The data set covers 9 crystals of space group C2. Their band gap and mean nearest-neighbour distance are computed values, from LDA calculations run in CP2K.

| crystal | band gap (eV) | mean nearest-neighbour distance (Å) |
|---|---|---|
| Al2Ga4SbAs4P | 0.6 | 2.43 |
| AlGa2As2P | 1.2 | 2.38 |
| Cd2Ge2AsP3 | 0.6 | 2.38 |
| Al3Ga2P5 | 1.5 | 2.35 |
| SnO2 | 2.5 | 1.91 |
| GeO2 | 4.0 | 1.72 |
| Al2BBiO6 | 3.3 | 1.62 |
| SiO2 | 7.3 | 1.61 |
| CO2 | 7.7 | 1.38 |

Al2Ga4SbAs4P has the largest mean nearest-neighbour distance of all entries, at 2.43 Å. At the other end is CO2, with 1.38 Å. On the whole, mean nearest-neighbour distance and band gap move in opposite directions: where the mean nearest-neighbour distance is larger, the band gap tends to be smaller. The trend does not hold for GeO2 and Al2BBiO6. Although GeO2 has the larger mean nearest-neighbour distance of the two (1.72 Å versus 1.62 Å), its band gap of 4.0 eV is larger than that of Al2BBiO6 (3.3 eV). Al2BBiO6 and SiO2 have nearly the same mean nearest-neighbour distance (1.62 Å and 1.61 Å) but clearly different values of band gap (3.3 eV and 7.3 eV).